Calculations with revPBE+D3(BJ) in CP2K 2026.2 were carried out for 10 crystals of two elements. The table lists the resulting minimum direct gaps. All calculations used structures previously relaxed at the PBEsol level. Unlike the other columns, the mean atomic mass came directly from the composition.

```
crystal    structure  mean atomic mass (u)  minimum direct gap (eV)
Al2O3           R-3c                    20                     6.14
MgO         wurtzite                    20                     3.41
AlP      zinc blende                    29                     3.28
B6P             R-3m                    14                     2.57
Ga2O3           C2/m                    37                     2.37
GaN         wurtzite                    42                     1.99
CdS         wurtzite                    72                     1.32
In2O3           R-3c                    56                     1.27
In2O3           Pbcn                    56                     1.01
ZnO      zinc blende                    41                     0.79
```

- The largest minimum direct gap in the table belonged to Al2O3, at 6.14 eV, and the smallest to ZnO, at 0.79 eV.
- A higher mean atomic mass mostly went together with a smaller minimum direct gap.
- Against the tendency, CdS shows a higher mean atomic mass than ZnO (72 u vs. 41 u), while its minimum direct gap is larger (1.32 eV vs. 0.79 eV).